For 16 point defects in crystals that contain aluminium, maximum shift of a host atom, outward shift of the neighbours and defect formation energy were calculated with SevenNet-0 in SevenNet 0.13.0 and are given in the table.

```
crystal      crystal structure                                                defect  max. shift of a host atom (Å)  mean outward shift of neighbours (Å)  defect formation energy (eV)
TiAl4Ni                   Amm2                   Al-on-Ni antisite, cell of 36 atoms                          0.358                                 0.057                         0.630
AlGaIn2O6                P-6m2   O vacancy (next to 1 Ga and 3 In), cell of 39 atoms                          0.271                                 0.060                         4.422
Al2O3                     Pbcn                          Al vacancy, cell of 39 atoms                          0.231                                 0.170                         3.074
AlN                          –             N-on-Al antisite, sheet, cell of 32 atoms                          0.199                                -0.199                         9.231
MgAlInO4                   R3m                   Al-on-In antisite, cell of 28 atoms                          0.189                                -0.180                        -2.732
AlCu                      C2/m  Al vacancy (next to 6 Al and 6 Cu), cell of 29 atoms                          0.158                                -0.056                         0.346
Al2CoCu                 P4/mmm                   Al-on-Cu antisite, cell of 32 atoms                          0.118                                 0.025                         0.512
ScAlN2                    R-3m                   Al-on-Sc antisite, cell of 28 atoms                          0.104                                -0.100                         1.675
LaYAl2O6                   R32                    La-on-Y antisite, cell of 40 atoms                          0.101                                 0.101                        -0.134
Al2Ir                   P4/mmm                          Ir vacancy, cell of 23 atoms                          0.101                                -0.052                         2.160
Al10Sb5As4P                 P1      P-on-As antisite (site 4 of 4), cell of 40 atoms                          0.096                                -0.084                        -0.095
Hf3Al4C6                  R-3m            Hf vacancy (site 2 of 2), cell of 51 atoms                          0.093                                 0.092                         7.882
Al3GaO6                     R3                   Al-on-Ga antisite, cell of 40 atoms                          0.066                                -0.054                        -2.947
Ti4Nb3Al9               P4/mmm            Nb vacancy (site 1 of 2), cell of 31 atoms                          0.044                                -0.023                         1.399
Ti5Al2C3                  R-3m     Al-on-Ti antisite (site 3 of 3), cell of 40 atoms                          0.038                                 0.011                         1.762
AlGaInAs3                 Imm2                   Al-on-Ga antisite, cell of 30 atoms                          0.019                                -0.016                        -0.321
```

The largest outward shift of the neighbours was found for the Al vacancy in Al2O3, at 0.170 Å. The smallest outward shift of the neighbours was that of the N-on-Al antisite in AlN, at -0.199 Å. In this set, outward shift of the neighbours and defect formation energy appeared unrelated. The defects are neutral, and their energies are for atoms exchanged with the pure elements.